Each of the 7 crystals of space group P4/nmm in the table was calculated with PET-OMat-S in UPET, and the rows give the resulting elastic constant C12 and elastic constant C11.

| crystal | C12 (GPa) | C11 (GPa) |
|---|---|---|
| TaPt | 238.57 | 291 |
| MoO3 | 137.25 | 262 |
| CaFeSbF | 83.02 | 117 |
| HfNbN | 137.86 | 327 |
| KMgSb | 7.61 | 51 |
| NaAgSe | 14.24 | 66 |
| LiMgP | 13.80 | 137 |

Of all crystals in the table, HfNbN has the highest elastic constant C11, at 327 GPa, and KMgSb the lowest, at 51 GPa. The elastic constant C11 and the elastic constant C12 move mostly in the same direction: a higher elastic constant C11 usually goes with a higher elastic constant C12. The elastic constant C11 of HfNbN is higher than that of TaPt, 327 GPa compared with 291 GPa, and still its elastic constant C12 is lower: 137.86 GPa for HfNbN, 238.57 GPa for TaPt.